For 14 crystals that contain barium I calculated the density, maximum zone-centre phonon frequency without LO shift and minimum direct gap with HSE06, using the unnamed plane-wave code, and the following table sets out the results.

```
crystal            density (g/cm³)  max. phonon at Γ, no LO shift (cm⁻¹)  minimum direct gap (eV)
BaSrPb2O6 (Imm2)               8.1                                650.77                    0.874
BaW2Se6 (C2/m)                 6.3                                293.45                    1.038
BaAgSeF (P4/nmm)               6.3                                262.07                    2.240
BaPb3O4 (I4mm)                 7.5                                483.43                    3.328
Ba2MgS3 (P-3m1)                4.0                                296.02                    3.426
BaC2 (C2/m)                    3.8                               1932.66                    3.463
BaO (P6_3/mmc)                 5.2                                250.54                    3.509
Ba2TaBiO6 (Fm-3m)              8.0                                820.56                    3.707
Ba2GeO4 (I4/mmm)               6.6                                547.44                    4.623
Ba2ScTaO6 (Fm-3m)              7.1                                825.79                    4.698
Ba2LaNbO6 (C2/m)               6.2                                778.21                    4.718
Ba2LaTaO6 (C2/m)               7.1                                793.46                    5.232
Ba2TaAlO6 (Fm-3m)              7.6                                798.08                    5.232
CsBaBr3 (Pnma)                 4.0                                142.99                    5.524
```

Here minimum direct gap and maximum zone-centre phonon frequency without LO shift do not follow each other in any obvious way. I find the largest minimum direct gap for CsBaBr3, at 5.524 eV, and the smallest for BaSrPb2O6, at 0.874 eV. A near match in minimum direct gap, 3.426 eV for Ba2MgS3 and 3.463 eV for BaC2, does not carry over to the maximum zone-centre phonon frequency without LO shift, which is 296.02 cm⁻¹ and 1932.66 cm⁻¹.